Calculated mean nearest-neighbour distance, minimum direct gap and density for crystals that contain lead

For 11 crystals that contain lead, mean nearest-neighbour distance, minimum direct gap and density were calculated with PBE using VASP 6.6.1 and are tabulated below. The mean atomic mass requires no calculation, only the formula.

\begin{tabular}{lrrrrr}
\hline
crystal & structure & mean atomic mass (u) & mean nearest-neighbour distance (Å) & minimum direct gap (eV) & density (g/cm³) \\
\hline
MgPb2TeO6 & Fm-3m & 66.2 & 2.1423 & 2.28 & 8.361 \\
Zr2TiPb3O9 & Amm2 & 66.4 & 2.0723 & 2.89 & 7.713 \\
WMoPb2O8 & I-4 & 68.5 & 1.9408 & 3.08 & 7.285 \\
Hf2SnPb3O9 & P4/mmm & 82.8 & 2.2354 & 2.53 & 9.657 \\
Mg3PbTe2Se2 & Pm & 86.7 & 2.7055 & 1.81 & 4.343 \\
HfPbO3 & R3m & 86.7 & 2.1275 & 3.03 & 9.861 \\
TaPb2SbS6 & C2/m & 90.9 & 2.5718 & 0.43 & 6.113 \\
CdPbTe2 & Pmn2\_1 & 143.7 & 2.9503 & 0.99 & 6.850 \\
Pb3TeSe2 & C2/m & 151.2 & 3.1254 & 0.56 & 7.894 \\
CdPb6Te5Se2 & R3m & 153.7 & 3.0014 & 1.06 & 5.880 \\
Hg2Pb2Te3Se & Cm & 159.7 & 2.8473 & 0.62 & 7.338 \\
\hline
\end{tabular}

As the mean nearest-neighbour distance rises, the minimum direct gap mostly falls. CdPb6Te5Se2 is an exception: its mean nearest-neighbour distance is larger than that of TaPb2SbS6 (3.0014 Å against 2.5718 Å), yet its minimum direct gap is larger (1.06 eV against 0.43 eV). The minimum direct gap is largest for WMoPb2O8 (3.08 eV) and smallest for TaPb2SbS6 (0.43 eV). Some of these crystals exist only on paper, and calculations of this kind do not show which can be made.